### Calculated maximum atomic spin moments of crystals that contain oxygen

GPAW calculations at the revPBE level were carried out for 11 crystals that contain oxygen, and the resulting maximum atomic spin moments are tabulated below. All crystal structures had first been relaxed with PBE before the values were calculated. Mean atomic masses are obtained from the formulas alone and were not calculated.

```
crystal	structure	mean atomic mass (u)	max. spin moment of an atom (μB)
MgNiO2	P3m1	28.7	1.6
CoNiO2	R-3m	37.4	2.4
CeVO4	I4_1/amd	42.5	0.7
LaYCr2O6	R3	42.8	2.5
Co3O4	Fd-3m	34.4	2.3
MnGeO4	Cmmm	31.9	2.6
Zr2HfMoO8	Pmm2	48.7	1.7
MgNiO2	P-3m1	28.7	1.6
FeNiO2	P3m1	36.6	3.6
TiMnO4	Cmmm	27.8	2.7
MoO2	P4_2/mnm	42.6	1.8
```

No systematic connection is found between the maximum atomic spin moment and the mean atomic mass of the crystals listed. Among the crystals listed, FeNiO2 has the largest maximum atomic spin moment, at 3.6 μB, and CeVO4 the smallest, at 0.7 μB.